## Calculated values: density of states near the Fermi level and substitution energy of point defects in crystals that contain molybdenum

Listed here are the density of states near the Fermi level and substitution energy of 19 point defects in crystals that contain molybdenum. Each value was computed with r2SCAN in the unnamed code.

```
crystal     crystal structure                      defect  DOS within 0.4 eV of the Fermi level (states/eV per atom)  substitution energy (eV)
W2MoSi6                  C2/m  As-doped, cell of 45 atoms                                                      0.113                       1.2
AlMoB                    Cmcm   C-doped, cell of 30 atoms                                                      0.222                       2.6
TaMoN                  P4/nmm  Nb-doped, cell of 24 atoms                                                      0.264                      -0.1
WMoSi4C6                 P3m1  Al-doped, cell of 48 atoms                                                      0.275                       0.3
NbW2Mo2C5                P3m1  Mn-doped, cell of 40 atoms                                                      0.282                       1.4
TiMo3N4                 P-6m2  Sb-doped, cell of 32 atoms                                                      0.393                       5.0
CoNi3MoSi7                R3m  Ge-doped, cell of 36 atoms                                                      0.406                       0.6
TaMoN2                  P-3m1   V-doped, cell of 32 atoms                                                      0.410                      -1.2
Nb3Mo13                 Pm-3m  Re-doped, cell of 32 atoms                                                      0.472                      -0.1
Ta2WMoC4                 Amm2   N-doped, cell of 24 atoms                                                      0.472                      -1.9
MoSiC                    I4mm  As-doped, cell of 27 atoms                                                      0.506                      -1.9
WMo                      C2/m  Mn-doped, cell of 24 atoms                                                      0.529                       0.5
Mo6C5                    C2/m   B-doped, cell of 33 atoms                                                      0.550                      -0.6
GaMo2C               P6_3/mmc   W-doped, cell of 32 atoms                                                      0.551                       0.4
Pt2WMo                   Pmm2  Cr-doped, cell of 32 atoms                                                      0.604                       0.7
Ir3Mo                P6_3/mmc  Cu-doped, cell of 24 atoms                                                      0.621                       1.1
Mo5Si3                 I4/mcm  Sb-doped, cell of 48 atoms                                                      0.628                       3.3
Ta5W4Mo                P4/mmm  Mn-doped, cell of 40 atoms                                                      0.674                       1.2
TiMoSi                   Ima2  Al-doped, cell of 24 atoms                                                      0.710                       1.3
```

Of these crystals, 6 contain carbon. Their mean substitution energy is -0.4 eV, against 1.2 eV for the others. The density of states near the Fermi level and the substitution energy show no clear relation here. Defect energies are for neutral defects. Atoms are taken from or given to the pure elements.